### Crystals that contain niobium and their elastic constant C13 and density

For this table we took 13 crystals that contain niobium and ran MACE-MPA-0 calculations in MACE to get their elastic constant C13 and density.

\begin{tabular}{lrrr}
\hline
crystal & structure & C13 (GPa) & density (g/cm³) \\
\hline
SrNb3S6 & R3m & 33.9 & 4.63 \\
NbAlC2 & P4/mmm & 135.4 & 5.44 \\
NbP2 & I4/mmm & 125.2 & 6.00 \\
NbVCN & P3m1 & 200.8 & 6.97 \\
TiNbAl2Co8 & R3m & 131.8 & 7.48 \\
Nb2BO & R-3m & 177.0 & 7.49 \\
NbN & I4\_1md & 218.8 & 8.07 \\
NbMo7N8 & P3m1 & 285.7 & 9.00 \\
LuNbC2 & R-3m & 146.1 & 9.47 \\
NbWSiC & R3m & 133.6 & 9.82 \\
Hf3Nb2SiN6 & P-3m1 & 202.5 & 10.45 \\
HfTaNb2N4 & R-3m & 299.1 & 11.15 \\
Ta2NbN3 & R32 & 243.5 & 12.60 \\
\hline
\end{tabular}

For elastic constant C13, the range ran from 33.9 GPa for SrNb3S6 up to 299.1 GPa for HfTaNb2N4. There was a rough trend: a higher elastic constant C13 tended to come with a higher density. One exception was NbVCN against NbWSiC. NbVCN had the higher elastic constant C13 (200.8 GPa against 133.6 GPa), yet its density was lower, 6.97 g/cm³ against 9.82 g/cm³. Likewise, when we put NbMo7N8 next to Hf3Nb2SiN6, NbMo7N8 had the higher elastic constant C13 at 285.7 GPa compared with 202.5 GPa, but for density it was the other way round from what the trend suggested, with 9.00 g/cm³ for NbMo7N8 being lower than 10.45 g/cm³ for Hf3Nb2SiN6. Among the 6 crystals that contain nitrogen, the average elastic constant C13 was 241.7 GPa, against 126.1 GPa among all the others. NbAlC2 had an elastic constant C13 of 135.4 GPa and NbWSiC one of 133.6 GPa, nearly equal, yet the density of NbAlC2 was 5.44 g/cm³ and that of NbWSiC was 9.82 g/cm³.